Calculated values of the maximum gap near the Fermi level, distance to the site's neighbours, change in volume per atom and substitution energy follow for 9 point defects in crystals that contain bismuth. The method is PBE, and the program is VASP 6.6.1.

```
crystal,crystal structure,defect,max. gap near the Fermi level (eV),mean distance to neighbours (Å),change in volume (%),substitution energy (eV)
AlBi3O6,R3,"Sn-doped, cell of 30 atoms",1.08,2.129,-3.0,0.339
ScFeBi2O6,R3,"Pb-doped, cell of 30 atoms",0.39,2.567,-2.9,0.713
NaBiO3,R-3,"Mg-doped, cell of 30 atoms",0.69,2.207,-2.6,-1.980
Na2BiSbO6,R3,"Cd-doped, cell of 40 atoms",1.59,2.427,0.0,1.304
Zr2Rh2BiSb,R3m,"Pb-doped, cell of 24 atoms",1.00,2.806,0.1,0.852
ScBiTeO2,I4mm,"Cd-doped, cell of 25 atoms",0.57,2.459,0.3,0.150
AlFe2BiO6,R3,"Ti-doped, cell of 40 atoms",0.47,1.999,0.6,-4.853
LuBi2ClO4,P4/mmm,"Br-doped, cell of 32 atoms",1.48,3.645,1.0,0.297
Fe2BiSbO6,R3,"Pb-doped, cell of 40 atoms",0.50,2.340,8.0,1.590
```

The largest maximum gap near the Fermi level belongs to Cd-doped Na2BiSbO6 (1.59 eV), the smallest maximum gap near the Fermi level to Pb-doped ScFeBi2O6 (0.39 eV). In this table, the distance to the site's neighbours and the maximum gap near the Fermi level show no clear relation.

Mean maximum gap near the Fermi level: 0.45 eV for the 3 crystals that contain iron, 1.07 eV for the rest. With distance to the site's neighbours values of 2.427 Å and 2.459 Å, Cd-doped Na2BiSbO6 and Cd-doped ScBiTeO2 are nearly alike in this respect, yet their maximum gap near the Fermi level is 1.59 eV and 0.57 eV, respectively. The energies listed are those of neutral defects, where atoms are exchanged with the pure elements.